## Computed maximum atomic spin moment and maximum gap near the Fermi level of selected point defects in crystals that contain lithium

The table lists the maximum atomic spin moment and maximum gap near the Fermi level of 8 point defects in crystals that contain lithium, as calculated at the PBE+D3 level with CP2K. Prior to these calculations, the structures were relaxed with PBE.

```
crystal     crystal structure                                                      defect  max. spin moment of an atom (μB)  max. gap near the Fermi level (eV)
NaLi7O4                 P-43m                                  Cd-doped, cell of 48 atoms                             0.504                               2.925
LiAlO2               P4_12_12                                                     12.5% N                             0.914                               2.760
Li4SeS                   R-3m                                                      25% As                             0.732                               2.185
Li4AgF5                  R-3m                                  Pb-doped, cell of 40 atoms                             0.297                               2.112
LiAlS2                   P3m1  Al-on-S antisite (next to 3 Al and 1 Li), cell of 36 atoms                             0.364                               0.901
Li2AlGaTe4                I-4                                                      25% Br                             0.471                               0.769
SrLiN                P4_2/mmc                           Sr interstitial, cell of 25 atoms                             0.000                               0.387
LiGaS2                    R3m                                Li vacancy, cell of 27 atoms                             0.268                               0.316
```

The maximum atomic spin moment ranges from 0.000 μB for the Sr interstitial in SrLiN to 0.914 μB for LiAlO2 with 12.5% N. Crystals with a larger maximum gap near the Fermi level tend to have a larger maximum atomic spin moment as well. Pb-doped Li4AgF5 goes against this: its maximum gap near the Fermi level is larger than that of Li2AlGaTe4 with 25% Br (2.112 eV against 0.769 eV), yet its maximum atomic spin moment is smaller (0.297 μB against 0.471 μB).